Crystals of space group R3m: lattice parameter a, Fermi velocity, c-axis product of resistivity and mean free path and density of states near the Fermi level

The lattice parameter a, Fermi velocity, c-axis product of resistivity and mean free path and density of states near the Fermi level given here for 17 crystals of space group R3m were obtained by calculation, using r2SCAN as implemented in the unnamed plane-wave code.

| crystal | a (Å) | mean Fermi velocity (×10⁵ m/s) | c-axis product of resistivity and mean free path (×10⁻¹⁶ Ω m²) | DOS within 0.2 eV of the Fermi level (states/eV per atom) |
|---|---|---|---|---|
| NbAlC | 3.1034 | 5.9 | 28.24 | 0.2 |
| Hf2InC | 3.3057 | 6.6 | 178.21 | 0.2 |
| ZrAs | 3.7835 | 3.2 | 87.72 | 0.3 |
| Ti2SiN | 2.9572 | 5.8 | 79.84 | 0.3 |
| ZrTiCN | 3.1679 | 6.8 | 9.50 | 0.3 |
| Ta2AlC | 3.0680 | 6.1 | 47.92 | 0.3 |
| TiTaCN | 3.0812 | 6.8 | 13.76 | 0.3 |
| Ti2AlC | 3.0490 | 4.4 | 114.42 | 0.3 |
| TaMoCN | 3.1184 | 5.8 | 39.12 | 0.3 |
| Zr2CN | 3.5556 | 4.8 | 15.43 | 0.4 |
| Nb2AlC | 3.0950 | 5.2 | 45.33 | 0.4 |
| Nb2GaC | 3.1151 | 5.0 | 37.26 | 0.4 |
| NbSiC2 | 3.2017 | 3.4 | 13.21 | 0.4 |
| TiMoN | 2.9675 | 4.2 | 10.71 | 0.5 |
| WMoGe | 2.9619 | 3.8 | 16.46 | 0.5 |
| TaMoC2 | 3.3650 | 3.9 | 8.62 | 0.6 |
| HfNbC | 3.2127 | 4.1 | 8.38 | 0.6 |

As a general tendency, the c-axis product of resistivity and mean free path is smaller where the density of states near the Fermi level is higher. Not every pair follows the trend. Nb2AlC, whose density of states near the Fermi level is higher than that of ZrTiCN (0.4 states/eV per atom versus 0.3 states/eV per atom), has a c-axis product of resistivity and mean free path of 45.33 ×10⁻¹⁶ Ω m², which is larger than the 9.50 ×10⁻¹⁶ Ω m² found for ZrTiCN. The largest c-axis product of resistivity and mean free path in the table belongs to Hf2InC, at 178.21 ×10⁻¹⁶ Ω m². The smallest belongs to HfNbC, at 8.38 ×10⁻¹⁶ Ω m².